# Calculated longitudinal speed of sound and bulk modulus of crystals of two elements

We calculate longitudinal speed of sound and bulk modulus for 10 crystals of two elements with PBE, using the unnamed code, and list them below.

| crystal | structure | longitudinal speed of sound (km/s) | bulk modulus (GPa) |
|---|---|---|---|
| In2Pt | I4/mcm | 3.5 | 90 |
| Au2O3 | Fdd2 | 3.6 | 83 |
| HfSe2 | I-42d | 1.6 | 7 |
| NiRu5 | Pmn2_1 | 6.5 | 290 |
| Y2O3 | Ia-3 | 6.7 | 138 |
| MoO3 | P6/mmm | 8.7 | 161 |
| CaNi5 | P6/mmm | 5.7 | 126 |
| InSb | wurtzite | 3.4 | 37 |
| HfIr3 | Cu3Au type | 4.9 | 278 |
| SiGe7 | P3m1 | 5.1 | 61 |

The bulk modulus ranges from 7 GPa for HfSe2 to 290 GPa for NiRu5. Across the table, bulk moduli and longitudinal speeds of sound mostly rise together. Compare In2Pt with SiGe7: the bulk modulus of In2Pt is higher at 90 GPa (against 61 GPa), but its longitudinal speed of sound of 3.5 km/s is lower than the 5.1 km/s of SiGe7.